The table below lists the mean nearest-neighbour distance, density of states near the Fermi level and formation energy of 10 crystals that contain germanium, all calculated with r2SCAN+rVV10 in the unnamed plane-wave code.

| crystal | mean nearest-neighbour distance (Å) | DOS within 0.2 eV of the Fermi level (states/eV per atom) | formation energy (eV/atom) |
|---|---|---|---|
| ZrSiGe (F222) | 2.689 | 0.311 | −0.56 |
| V2Co4Si3Ge (Amm2) | 2.307 | 0.775 | −0.19 |
| SrNiGe3 (I4mm) | 2.535 | 0.319 | −0.49 |
| NbNiGe (P6_3mc) | 2.464 | 0.539 | −0.46 |
| SiGe3C2 (P3m1) | 1.976 | 0.258 | 0.43 |
| GeSnTe2 (P4mm) | 2.936 | 0.340 | 0.09 |
| LaIr3Ge2 (P6/mmm) | 2.629 | 0.304 | −0.72 |
| TiNiGe (P-62m) | 2.453 | 0.586 | −0.69 |
| Pt2SiGe (P2_1/m) | 2.434 | 0.228 | −0.58 |
| ZrNiGe (P6_3mc) | 2.494 | 0.247 | −0.85 |

Of the crystals in the table, GeSnTe2 had the largest mean nearest-neighbour distance (2.936 Å) and SiGe3C2 the smallest mean nearest-neighbour distance (1.976 Å). The formation energy and the mean nearest-neighbour distance did not follow each other in any clear way here.